# Table of formation energy and lattice parameter a for crystals with the Heusler structure that contain ruthenium

The formation energy and lattice parameter a given here for 12 crystals with the Heusler structure that contain ruthenium came from SevenNet-l3i5 calculations run in SevenNet 0.13.0. The column of mean atomic mass was derived from the chemical formula alone and was not calculated.

```
crystal  formation energy (eV/atom)  a (Å)  mean atomic mass (u)
Hf2NiRu                      -0.598   6.45                129.19
Ru2SiGe                      -0.412   5.97                 75.71
LiIn2Ru                      -0.160   6.53                 84.41
LiGa2Ru                      -0.357   6.07                 61.86
FeRu2Si                      -0.386   5.92                 71.52
ScNbRu2                      -0.541   6.38                 85.00
CdNi2Ru                       0.261   6.05                 82.72
AlRu2Mo                      -0.507   6.12                 81.27
TaAgRu2                       0.013   6.34                122.74
Al2CoRu                      -0.691   5.87                 53.49
VFeRu2                       -0.132   6.01                 77.23
Ni2RuSn                      -0.010   6.05                 84.29
```

The largest lattice parameter a in the table belonged to LiIn2Ru (6.53 Å), the smallest to Al2CoRu (5.87 Å). In most pairs of crystals, the one with the larger lattice parameter a also had the higher mean atomic mass. Not every pair followed it. LiGa2Ru had a larger lattice parameter a than VFeRu2 (6.07 Å against 6.01 Å), but a mean atomic mass of 61.86 u, which was lower than the 77.23 u of VFeRu2. Likewise, LiIn2Ru had a larger lattice parameter a than TaAgRu2, 6.53 Å compared with 6.34 Å. Its mean atomic mass, at 84.41 u, was nevertheless lower than the 122.74 u recorded for TaAgRu2.